**Crystals that contain sulfur: calculated densities**

The table below contains 8 crystals that contain sulfur, together with their densities as calculated in the unnamed code with rVV10. The mean atomic masses are obtained from the formulas, not from the calculations.

```
crystal,structure,mean atomic mass (u),density (g/cm³)
H2C8SNF3,P-1,13,1.9
Si4Sn4Te9S3,P1,92,4.8
TiS2,Cm,37,3.2
KSbTeS,Pmm2,80,4.2
TiMo3Se3S5,P3m1,61,5.2
Zr3HfS8,P-3m1,59,4.3
Mo4Te3Se4S,Pm,93,6.7
MoSeS,P3m1,69,5.8
```

Of all crystals listed, Mo4Te3Se4S has the highest density (6.7 g/cm³), while H2C8SNF3 has the lowest (1.9 g/cm³). On the whole, a higher density goes together with a higher mean atomic mass in this table. An exception is found in TiMo3Se3S5 and KSbTeS: although the density of TiMo3Se3S5 is higher (5.2 g/cm³ against 4.2 g/cm³), its mean atomic mass is lower than that of KSbTeS (61 u against 80 u). That KSbTeS is less dense than TiMo3Se3S5 while having heavier atoms is explained by the space they take up: the volume per atom is 31.7 Å³ for KSbTeS and 19.6 Å³ for TiMo3Se3S5. Among the crystals listed, 3 contain selenium. Their mean density is 5.9 g/cm³, compared with 3.7 g/cm³ for the rest.